Listed: 15 crystals that contain iron, with their mean nearest-neighbour distance and density from MACE-MPA-0 calculations in MACE.

```
crystal	structure	mean nearest-neighbour distance (Å)	density (g/cm³)
FePt6Si	P4/mmm	2.758	17.45
YFeCu	Imma	2.705	6.93
MnFe2Ni2Pt3	Pmmm	2.647	13.37
Fe2CoPt	P-6m2	2.544	11.63
TaFe3	Fm-3m	2.565	11.13
RbFe2As2	I4/mmm	2.564	5.58
Fe5Pd	P-3m1	2.562	8.45
FeNiPt2	P4/mmm	2.671	15.20
Fe2NiCu	P3m1	2.530	8.20
FePt	Imm2	2.666	14.75
FeCoNi2	I-4m2	2.513	8.59
FeNiB2	Pmc2_1	1.947	7.19
FeCoNi2B2	Fmm2	2.133	7.99
FeCoPt6	I4/mmm	2.757	17.99
YScFe2O6	P-3m1	2.039	4.55
```

The density is highest for FeCoPt6 (17.99 g/cm³) and lowest for YScFe2O6 (4.55 g/cm³). The density tends to be higher where the mean nearest-neighbour distance is larger. This does not hold for YFeCu and Fe2CoPt. The mean nearest-neighbour distance of YFeCu, 2.705 Å, exceeds the 2.544 Å of Fe2CoPt, but the density of YFeCu is lower: 6.93 g/cm³ against 11.63 g/cm³. Likewise, RbFe2As2 has a larger mean nearest-neighbour distance than FeCoNi2 (2.564 Å compared with 2.513 Å), whereas its density is lower (5.58 g/cm³ compared with 8.59 g/cm³). Though Fe2CoPt and RbFe2As2 differ little in mean nearest-neighbour distance (2.544 Å against 2.564 Å), their densities differ clearly (11.63 g/cm³ against 5.58 g/cm³). Mean density: 15.06 g/cm³ for the 6 crystals that contain platinum, 7.62 g/cm³ for the rest.